We report here the minimum direct gap, electron affinity and ionisation energy of 12 films with (110) faces, as calculated at the HSE06 level in VASP 6.6.1. Structural relaxation had been performed separately, using PBEsol, before the properties were calculated.

\begin{tabular}{lrrrrr}
\hline
crystal & crystal structure & film & minimum direct gap (eV) & electron affinity (eV) & ionisation energy (eV) \\
\hline
ZnSnAs2(110) & I-42d & 6.2 Å & 1.0 & 4.786 & 5.3 \\
B7As5N2(110) & – & 12 Å, N at the surface & 0.6 & 4.482 & 5.1 \\
CdSe(110) & zinc blende & 12.9 Å & 2.1 & 4.141 & 6.2 \\
ZrPtGe(110) & half-Heusler & 10.8 Å & 0.6 & 3.729 & 4.2 \\
PbTe(110) & rock salt & 9.2 Å & 1.4 & 3.697 & 5.0 \\
Pb4Se3S(110) & P4/mmm & 9.1 Å & 1.3 & 3.414 & 4.7 \\
MgZnTe2(110) & – & 11 Å, Te at the surface & 3.0 & 3.165 & 6.0 \\
Pb2SeS(110) & P4/mmm & 12.0 Å & 1.5 & 3.088 & 4.6 \\
ZnS(110) & zinc blende & 9.5 Å & 3.7 & 3.066 & 6.7 \\
LiAlH4(110) & P-43m & 11.3 Å & 5.0 & 2.952 & 7.9 \\
SiC(110) & zinc blende & 6.2 Å, H-capped & 3.4 & 2.378 & 5.8 \\
Sc2Ga3N5(110) & – & 8 Å, Sc at the surface & 1.5 & 1.905 & 3.4 \\
\hline
\end{tabular}

In general, the ionisation energy tends to be higher where the minimum direct gap is larger. Sc2Ga3N5(110) and B7As5N2(110) depart from this pattern: with 1.5 eV against 0.6 eV, Sc2Ga3N5(110) has the larger minimum direct gap, yet its ionisation energy of 3.4 eV is lower than the 5.1 eV found for B7As5N2(110).

Another departure from the tendency concerns Pb2SeS(110) and ZnSnAs2(110), with minimum direct gap values of 1.5 eV and 1.0 eV and ionisation energy values of 4.6 eV and 5.3 eV, respectively, so that the larger minimum direct gap is here accompanied by the lower ionisation energy. Values of the ionisation energy range from 3.4 eV for Sc2Ga3N5(110) to 7.9 eV for LiAlH4(110).